Here are 9 films that contain sulfur, each with its mean nearest-neighbour distance and surface energy. The numbers come from calculations with MACE-MPA-0, run in MACE 0.3.16.

```
crystal         crystal structure   film  mean nearest-neighbour distance (Å)  surface energy (J/m²)
Ag2SO4(001)                  Fddd  9.2 Å                               1.7351                    0.3
Zn3SO2(110)                Cmc2_1  5.1 Å                               1.9907                    0.5
ZnS(11-20)               wurtzite  7.7 Å                               2.3006                    0.4
NiS(10-10)              NiAs type  5.9 Å                               2.3307                    0.5
ZnHgS2(11-20)                 R3m  4.0 Å                               2.3503                    0.2
Li2ScBiS4(010)               C2/m  9.4 Å                               2.5029                    0.6
Cd2SeS(100)                Pmn2_1  6.3 Å                               2.5545                    0.3
CsGaS2(001)                  C2/c  8.3 Å                               2.5556                    0.4
BaS(11-20)              NiAs type  4.4 Å                               2.9947                    0.4
```

At the top of the mean nearest-neighbour distance scale sits BaS(11-20), with 2.9947 Å. At the bottom sits Ag2SO4(001), with 1.7351 Å. For this set of crystals, the mean nearest-neighbour distance does not track the surface energy.